**Calculated distance to the site's neighbours, density of states near the Fermi level and substitution energy of point defects in crystals that contain titanium**

Calculated values (r2SCAN, the unnamed code) of the distance to the site's neighbours, density of states near the Fermi level and substitution energy are tabulated for 8 point defects in crystals that contain titanium.

```
crystal     crystal structure                      defect  mean distance to neighbours (Å)  DOS within 0.4 eV of the Fermi level (states/eV per atom)  substitution energy (eV)
Hf2Ti4C3N3                 Cm   F-doped, cell of 24 atoms                             2.33                                                      0.345                     −2.23
ZrTi4N5                  C2/m  Pb-doped, cell of 30 atoms                             2.37                                                      0.384                      8.53
Ti3C2F                  P-4m2   P-doped, cell of 24 atoms                             2.39                                                      0.620                     −0.30
Ti4Co7Ge6               Im-3m  Sn-doped, cell of 34 atoms                             2.51                                                      0.748                      1.22
Ti5Ni4P4                 I4/m  Pt-doped, cell of 26 atoms                             2.63                                                      0.636                      0.27
TiAl10Mo                  R-3  Ge-doped, cell of 48 atoms                             2.81                                                      0.354                      0.40
Ti2TaVSi4                Pmm2  Nb-doped, cell of 32 atoms                             2.81                                                      0.498                     −0.20
Ti                     P6/mmm  Bi-doped, cell of 36 atoms                             2.94                                                      1.071                      0.26
```

No tendency linking the substitution energy to the density of states near the Fermi level can be made out from these values. Substitution energy: maximum for Pb-doped ZrTi4N5 (8.53 eV), minimum for F-doped Hf2Ti4C3N3 (−2.23 eV).

The defects are neutral, and their energies are for atoms exchanged with the pure elements.